This table covers 10 films that contain tin. Their electron affinity, minimum direct gap and ionisation energy come from RPBE calculations run in SIESTA 5.4.2. All calculations use structures previously relaxed with PBEsol.

| crystal | crystal structure | film | electron affinity (eV) | minimum direct gap (eV) | ionisation energy (eV) |
|---|---|---|---|---|---|
| GeSnO4(001) | P2_1/c | 4.9 Å | 6.0 | 1.206 | 7.07 |
| GeSn2N4(010) | P2_1/m | 8.3 Å | 5.2 | 0.163 | 5.38 |
| HfSnS4(100) | P2_1 | 6.2 Å | 4.9 | 1.605 | 6.51 |
| ZnSnN2(11-20) | P3m1 | 6.8 Å | 4.6 | 0.259 | 4.88 |
| HfSnO4(010) | P2_1/m | 3.5 Å | 4.6 | 2.990 | 7.51 |
| Cs2SnBr6(111) | Fm-3m | 18.7 Å | 4.5 | 1.560 | 6.03 |
| Sn3N4(0001) | P6_3/m | 3.4 Å | 4.4 | 1.538 | 5.77 |
| GeSn(0001) | R-3m | 14.1 Å, H-capped | 4.2 | 0.212 | 4.38 |
| Si3Sn(11-20) | R3m | 8.1 Å, H-capped | 3.3 | 1.259 | 4.58 |
| Si2Ge3Sn(100) | I-4m2 | 8.1 Å, H-capped | 3.3 | 1.011 | 4.26 |

The ionisation energy and the electron affinity mostly rise together across the table. Compare HfSnO4(010) with GeSn2N4(010): the ionisation energy is 7.51 eV against 5.38 eV, while the electron affinity is 4.6 eV against 5.2 eV, so HfSnO4(010) has the smaller electron affinity despite the higher ionisation energy.